For 8 crystals of space group Fm-3m that contain fluorine I calculated the density of states near the Fermi level, density and formation energy with r2SCAN in VASP. The results are in the table that follows.

```
crystal	DOS within 0.2 eV of the Fermi level (states/eV per atom)	density (g/cm³)	formation energy (eV/atom)
Cs2TeBrF6	0.4	3.952	-2.2566
Rb2TeBrF6	0.4	3.423	-2.1852
Cs2SBrF6	0.4	3.804	-1.9764
Cs2KAgF6	1.0	4.485	-2.3218
Rb2PbClF6	0.9	4.031	-2.1128
HfTiF6	0.8	4.153	-3.7463
K2TeBrF6	0.4	2.812	-2.1258
Cs2SeBrF6	0.4	3.998	-2.0632
```

Cs2KAgF6 has the highest density in the table, at 4.485 g/cm³, and K2TeBrF6 the lowest density, at 2.812 g/cm³. In general, a higher density goes with a higher density of states near the Fermi level in this set, with some exceptions.

One exception is HfTiF6: its density is higher than that of Rb2PbClF6 (4.153 g/cm³ against 4.031 g/cm³), yet its density of states near the Fermi level is lower (0.8 states/eV per atom against 0.9 states/eV per atom). Averaged over the 3 crystals that contain tellurium, the density is 3.396 g/cm³, against 4.094 g/cm³ for the rest.